### Calculated minimum direct gap, ionisation energy and electron affinity of films with (010) faces that contain oxygen

Each row holds one of 12 films with (010) faces that contain oxygen, together with its minimum direct gap, ionisation energy and electron affinity. The values come from LDA calculations run in GPAW 26.7.0. All structures were first relaxed with r2SCAN, and these relaxed structures were used here.

```
crystal         crystal structure    film  minimum direct gap (eV)  ionisation energy (eV)  electron affinity (eV)
Mg5ZnO6(010)                 Cmmm  19.0 Å                     3.56                     4.7                    2.21
MgHf2O5(010)                 Cmcm  10.3 Å                     3.39                     7.4                    3.97
TiSiO4(010)                Pmc2_1  15.3 Å                     2.89                     6.5                    3.64
LiGaO2(010)                Pna2_1   9.6 Å                     2.81                     6.8                    3.98
ZrGeO4(010)                P2_1/c   9.3 Å                     2.71                     7.9                    5.17
Bi2O3(010)                 P2_1/c   8.1 Å                     2.59                     5.1                    2.61
ZrHfO4(010)                  Pmmn   5.4 Å                     2.38                     5.1                    2.76
TiO2(010)                    Pbca  13.8 Å                     2.24                     8.0                    5.80
SiGeO4(010)                  Cmmm   9.2 Å                     1.99                     7.7                    5.72
SnSiO4(010)                  Cmmm  12.9 Å                     1.49                     7.5                    5.98
Al2SiGeO7(010)                 Cm   3.9 Å                     1.03                     5.8                    4.82
PbO2(010)                    Pbcn   5.9 Å                     0.47                     7.4                    6.97
```

On the whole, ionisation energy follows electron affinity: where the electron affinity is larger, the ionisation energy tends to be higher. Not every pair follows this. PbO2(010) has a larger electron affinity than ZrGeO4(010), 6.97 eV against 5.17 eV, yet its ionisation energy is lower: 7.4 eV against 7.9 eV. At the top end of the electron affinity range stands PbO2(010) with 6.97 eV. The bottom end is Mg5ZnO6(010) with 2.21 eV.